Here 7 crystals that contain oxygen are listed with elastic constant C44 and mean nearest-neighbour distance. These values were calculated in VASP with PBE.

| crystal | structure | C44 (GPa) | mean nearest-neighbour distance (Å) |
|---|---|---|---|
| BaPbSO6 | F-43m | 17 | 1.896 |
| LuInCu2O4 | P-3m1 | 17 | 1.938 |
| AlGaAg2O4 | P-3m1 | 18 | 2.017 |
| LiInO2 | R-3m | 27 | 2.232 |
| Mg3Zn2CdO6 | P3m1 | 33 | 2.010 |
| Li2MgPbP2O8 | P-3 | 51 | 1.742 |
| SrTaO3 | cubic perovskite | 54 | 2.201 |

Sorting the table by the elastic constant C44 does not bring the mean nearest-neighbour distances into any clear order.